In the unnamed code, we ran r2SCAN calculations on 21 crystals that contain vanadium. The table holds the resulting mean nearest-neighbour distance and formation energy.

| crystal | structure | mean nearest-neighbour distance (Å) | formation energy (eV/atom) |
|---|---|---|---|
| V2S5 | C2/c | 2.1421 | -0.8374 |
| VTlO3 | Pbcm | 1.9117 | -2.1019 |
| YV2AlO8 | I-4 | 1.7936 | -2.8644 |
| Ta2NbVO10 | Pmm2 | 1.8752 | -2.7821 |
| V5Au | Cmmm | 2.4968 | -0.0500 |
| V4In2BO | P-3m1 | 2.2655 | -0.5772 |
| V2InN | P6_3/mmc | 2.2292 | -0.6977 |
| HfVW2Si4 | Pm | 2.4897 | -0.2462 |
| Nb2V | I4/mmm | 2.7386 | 0.0478 |
| MgV2O6 | Amm2 | 1.7493 | -2.5954 |
| NaV2O5 | Pmmn | 1.8129 | -2.5672 |
| BaHfV2O7 | Imma | 1.9769 | -2.9310 |
| TaV3O10 | P1 | 1.7358 | -2.5874 |
| NbVRuC | P-6m2 | 2.2308 | -0.4031 |
| VGe2 | P6_222 | 2.5842 | -0.1287 |
| TaVSe5 | Cmmm | 2.3670 | -0.2707 |
| Ta2VC3 | P-3m1 | 2.1705 | -0.6638 |
| HfTi2VSi8 | Cm | 2.4870 | -0.4619 |
| Ti2Ta2VC5 | R-3m | 2.1681 | -0.8450 |
| HfVS4 | P2_1/m | 2.4649 | -1.2826 |
| Ba2VInO6 | P4/mmm | 2.1320 | -2.6101 |

Crystals with a larger mean nearest-neighbour distance tend to have a higher formation energy as well. BaHfV2O7 and TaV3O10 go against this tendency. The mean nearest-neighbour distance is 1.9769 Å for BaHfV2O7 and 1.7358 Å for TaV3O10, so it is larger for BaHfV2O7, but the formation energy of BaHfV2O7 is lower: -2.9310 eV/atom compared with -2.5874 eV/atom.